For 7 elemental crystals, we calculated the degree of spin polarisation near the Fermi level and maximum atomic spin moment with PBEsol, using SIESTA, and gathered the results in the table.

```
crystal  structure  degree of spin polarisation (%)  max. spin moment of an atom (μB)
Co          I4/mmm                               79                             1.727
Co             bcc                               81                             1.708
Co             hcp                               61                             1.582
Mn             bcc                               44                             0.736
Ni            R-3m                               81                             0.647
Rh             bcc                               30                             0.416
Ti           Pm-3n                               15                             0.416
```

- Here degree of spin polarisation near the Fermi level and maximum atomic spin moment go hand in hand. Where the degree of spin polarisation near the Fermi level is higher, the maximum atomic spin moment is usually larger too.
- Ni and Co (hcp) go against this trend. Ni has the higher degree of spin polarisation near the Fermi level (81 % against 61 %), yet its maximum atomic spin moment is smaller, at 0.647 μB against 1.582 μB.
- Among the 3 crystals that contain cobalt, the mean degree of spin polarisation near the Fermi level is 74 %. The remaining crystals average 42 %.